Calculated effective hole mass, effective electron mass and minimum direct gap of crystals of three elements

In the table, 12 crystals of three elements are listed together with their effective hole mass, effective electron mass and minimum direct gap, obtained from LAK calculations performed in VASP. The geometries were taken from an earlier relaxation with PBE. The mean atomic mass listed for each crystal is fixed by its formula rather than computed.

```
crystal	structure	mean atomic mass (u)	hole mass (mₑ)	electron mass (mₑ)	minimum direct gap (eV)
AlGaO3	R3c	28.94	1.57	0.343	4.74
AlInO3	R3c	37.96	2.83	0.309	3.15
Na3BrCl2	P-6m2	36.63	1.21	0.414	4.60
Al4Sb3As	P-43m	68.52	0.21	0.192	1.51
VGaO4	Cmmm	30.78	1.82	0.853	0.79
VInO4	Cmmm	38.29	1.96	0.982	0.95
YInN2	I4_1/amd	57.94	0.66	0.210	1.98
Ga4InN5	R3m	46.37	0.53	0.148	1.20
VAlO4	Cmmm	23.65	1.77	1.001	0.57
Zr3Si3N8	R3	33.57	2.01	1.010	3.02
YGaO3	R-3c	41.33	1.35	0.516	4.77
TiGeO4	P2_1/c	30.75	1.73	1.295	2.10
```

Of the crystals listed, TiGeO4 has the largest effective electron mass, 1.295 mₑ, and Ga4InN5 has the smallest effective electron mass, 0.148 mₑ. An inverse relation between mean atomic mass and effective electron mass is observed: a higher mean atomic mass mostly goes with a smaller effective electron mass. Compare VInO4 and AlGaO3: the mean atomic mass is higher for VInO4 (38.29 u against 28.94 u), whereas the effective electron mass of VInO4 is larger (0.982 mₑ against 0.343 mₑ). This does not follow the tendency. For AlInO3 and VInO4, the mean atomic masses agree closely (37.96 u and 38.29 u), while the effective electron mass is 0.309 mₑ for the first and 0.982 mₑ for the second.